# Calculated values: ionisation energy, surface energy, band gap and electron affinity of films with (100) faces that contain oxygen

In the following table, 9 films with (100) faces that contain oxygen are compared by their ionisation energy, surface energy, band gap and electron affinity, as calculated with PBE in GPAW.

```
crystal	crystal structure	film	ionisation energy (eV)	surface energy (J/m²)	band gap (eV)	electron affinity (eV)
MgZnO2(100)	Pmn2_1	8.3 Å	5.8	1.107	2.14	3.6
ZrO2(100)	P4_2/nmc	16.3 Å	5.7	1.096	3.42	2.3
GeO2(100)	rutile	6.7 Å	8.4	0.816	2.18	6.2
NaLaTi2O6(100)	I-42m	10.9 Å	6.3	0.810	2.49	3.8
Mg2ZnO3(100)	C2/m	6.4 Å	5.2	0.755	2.30	2.9
Nb2O5(100)	C2/m	13.0 Å	5.8	0.628	1.42	4.4
Zn3SO2(100)	Imm2	5.2 Å	6.0	0.579	1.87	4.1
NaAuO2(100)	C2/m	11.9 Å	5.5	0.201	0.91	4.6
CO2(100)	P4_12_12	4.1 Å	8.1	-1.065	4.79	3.3
```

A larger electron affinity tends to go with a smaller band gap, although the relation is not strict. Compared with Nb2O5(100), GeO2(100) has a larger electron affinity (6.2 eV versus 4.4 eV) but a larger band gap (2.18 eV versus 1.42 eV), contrary to the general pattern. The largest electron affinity belongs to GeO2(100) (6.2 eV), the smallest to ZrO2(100) (2.3 eV).